For this table we calculated the maximum atomic spin moment and gap between filled and empty levels of 6 point defects in crystals that contain oxygen, using HSE06 as implemented in the unnamed code.

\begin{tabular}{lrrrr}
\hline
crystal & crystal structure & defect & max. spin moment of an atom (μB) & gap between filled and empty levels (eV) \\
\hline
BeO & P4\_2/mnm & Au-doped, cell of 64 atoms & 0.49 & 1.917 \\
LuVO4 & I4\_1/amd & 4.17\% P & 0.37 & 1.475 \\
SiO2 & P4\_12\_12 & 6.25\% C & 1.03 & 4.099 \\
ZrO2 & P2\_1/c & Mg-doped, cell of 24 atoms & 0.82 & 1.894 \\
SrTiO3 & I4/mcm & C-doped, cell of 40 atoms & 1.08 & 2.288 \\
Si2N2O & Cmc2\_1 & middle pair of Nb dopants, cell of 40 atoms & 0.49 & 2.054 \\
\hline
\end{tabular}

Of all entries, LuVO4 with 4.17% P has the smallest gap between filled and empty levels and SiO2 with 6.25% C the largest, at 1.475 eV and 4.099 eV respectively. On the whole, maximum atomic spin moment and gap between filled and empty levels rise together here: a larger maximum atomic spin moment usually comes with a larger gap between filled and empty levels. One exception is Mg-doped ZrO2. Its maximum atomic spin moment is larger than that of Si2N2O (middle pair of Nb dopants) (0.82 μB against 0.49 μB), yet its gap between filled and empty levels is smaller (1.894 eV against 2.054 eV).